# Crystals of space group P-43m that contain sulfur and their calculated elastic constant C12 and lattice parameter a

In this exercise we examine 11 crystals of space group P-43m that contain sulfur. The table reports their elastic constant C12 and lattice parameter a, each calculated with MACE-MPA-0 as implemented in MACE.

<table>
<tr><th>crystal</th><th>C12 (GPa)</th><th>a (Å)</th></tr>
<tr><td>Ag4SO</td><td>51.76</td><td>5.13</td></tr>
<tr><td>Cu3SbS4</td><td>56.14</td><td>5.42</td></tr>
<tr><td>Zn4SeS3</td><td>55.94</td><td>5.52</td></tr>
<tr><td>NbCu3S4</td><td>15.41</td><td>5.55</td></tr>
<tr><td>KMnCu3S4</td><td>35.70</td><td>5.76</td></tr>
<tr><td>KVCu3S4</td><td>34.48</td><td>5.77</td></tr>
<tr><td>ZnCd3S4</td><td>48.00</td><td>5.82</td></tr>
<tr><td>NaLi4Ag3S4</td><td>32.35</td><td>6.08</td></tr>
<tr><td>NbAg3S4</td><td>9.67</td><td>6.15</td></tr>
<tr><td>Li3NbS4</td><td>3.08</td><td>6.15</td></tr>
<tr><td>Rb4SeS4</td><td>6.93</td><td>6.86</td></tr>
</table>

Of the crystals in the table, Cu3SbS4 has the highest elastic constant C12, at 56.14 GPa, and Li3NbS4 the lowest, at 3.08 GPa. The lattice parameter a and the elastic constant C12 tend to move in opposite directions: where the lattice parameter a is larger, the elastic constant C12 is mostly lower. The tendency does not hold in every case. Compare ZnCd3S4 and NbCu3S4: the former has the larger lattice parameter a (5.82 Å against 5.55 Å), but its elastic constant C12 is higher (48.00 GPa against 15.41 GPa). With lattice parameters a of 5.52 Å and 5.55 Å, Zn4SeS3 and NbCu3S4 are almost alike in this respect, yet the elastic constant C12 is 55.94 GPa for the one and 15.41 GPa for the other. If we separate the 3 crystals that contain niobium from the rest, we find a mean elastic constant C12 of 9.39 GPa for them and of 40.16 GPa for the others.